Calculated product of resistivity and mean free path, volume per atom and Drude plasma energy of crystals of space group Immm

For 8 crystals of space group Immm, the product of resistivity and mean free path, volume per atom and Drude plasma energy were calculated in the unnamed plane-wave code at the r2SCAN level and are listed in the table.

| crystal | resistivity × mean free path (×10⁻¹⁶ Ω m²) | volume per atom (Å³) | Drude plasma energy (eV) |
|---|---|---|---|
| NiW2B2 | 17.24 | 10.232 | 3.514 |
| Cu2Ru | 5.78 | 12.341 | 6.470 |
| Cu2Rh | 7.43 | 12.376 | 5.672 |
| NiRh2 | 4.98 | 12.714 | 6.106 |
| Nb2NiSi2 | 29.37 | 14.133 | 2.672 |
| AlMo3 | 9.81 | 15.361 | 4.893 |
| Au2Pt | 10.01 | 16.703 | 6.838 |
| Zr2AlSi2 | 16.06 | 17.171 | 4.267 |

The volume per atom is largest for Zr2AlSi2 and smallest for NiW2B2, with values of 17.171 Å³ and 10.232 Å³. We see no clear link between the volume per atom and the product of resistivity and mean free path among these crystals.